Crystals that contain germanium: minimum direct gaps

For a first look at crystals that contain germanium, the table shows the minimum direct gaps of 9 of them, as calculated with PBE in VASP 6.6.1. Before these calculations, the crystal structures had been relaxed with a different method, PBEsol. The mean atomic mass is worked out from the formula, not from the calculations.

```
crystal    structure  minimum direct gap (eV)  mean atomic mass (u)
Si3GeC2           C2                     0.42                 30.15
SiGe           I-4m2                     0.55                 50.36
SiGe              Cc                     0.63                 50.36
TiGeO4          Cmmm                     1.27                 30.75
ZrHfGe2O6       Pmm2                     1.93                 51.10
SiGeO4        I4_1md                     3.07                 27.45
Si3Ge3N8          C2                     3.07                 29.59
SiGe2SnO8         P1                     3.43                 35.00
Zr3GeO8        I-42m                     4.27                 39.52
```

If you compare the minimum direct gap with the mean atomic mass, no clear pattern shows up in this table.